Films that contain titanium, calculated work function and density of states near the Fermi level

Below are the work function and density of states near the Fermi level of 7 films that contain titanium, as calculated using r2SCAN+rVV10 in VASP 6.6.1. Before these calculations, all structures had been relaxed using PBEsol.

```
crystal,crystal structure,film,work function (eV),DOS within 0.2 eV of the Fermi level (states/eV per atom)
TiTaO4(010),Cmmm,6.7 Å,3.897,0.21
TiGe2(001),Fddd,8.7 Å,4.144,0.85
Ti3In(0001),–,"7 Å, In at the surface",4.308,2.04
HfTiN(010),Cmmm,14.9 Å,3.679,0.70
ZrTi2WC4(11-20),R-3m,6.2 Å,3.660,0.37
Ti3Sn(001),Cmcm,9.4 Å,4.389,1.24
TiSiGe(001),C2/c,8.6 Å,3.936,0.80
```

A larger work function tends to go with a higher density of states near the Fermi level, although not in every case. TiTaO4(010) and HfTiN(010) are an exception: the work function of TiTaO4(010) is larger (3.897 eV against 3.679 eV), but its density of states near the Fermi level of 0.21 states/eV per atom is lower than that of HfTiN(010) (0.70 states/eV per atom). For work function, the extremes are Ti3Sn(001) at 4.389 eV and ZrTi2WC4(11-20) at 3.660 eV, the former being the largest and the latter the smallest in the table.